Lattice parameter c and density of states near the Fermi level across crystals of space group I4/mmm that contain arsenic

For 6 crystals of space group I4/mmm that contain arsenic, the lattice parameter c and density of states near the Fermi level were calculated with LDA, using ABINIT. The results are collected in the table that follows.

<table>
<tr><th>crystal</th><th>c (Å)</th><th>DOS within 0.2 eV of the Fermi level (states/eV per atom)</th></tr>
<tr><td>CaFe2As2</td><td>10.074</td><td>0.470</td></tr>
<tr><td>CaPd2As2</td><td>10.041</td><td>0.353</td></tr>
<tr><td>CaNi2As2</td><td>9.745</td><td>0.464</td></tr>
<tr><td>SrRu2As2</td><td>10.754</td><td>0.323</td></tr>
<tr><td>CaMo2As2</td><td>13.338</td><td>0.696</td></tr>
<tr><td>BaRu2As2</td><td>11.977</td><td>0.338</td></tr>
</table>

In this table, the density of states near the Fermi level and the lattice parameter c show no clear relation to each other. The spread in lattice parameter c is bounded by CaNi2As2, at 9.745 Å, and CaMo2As2, at 13.338 Å.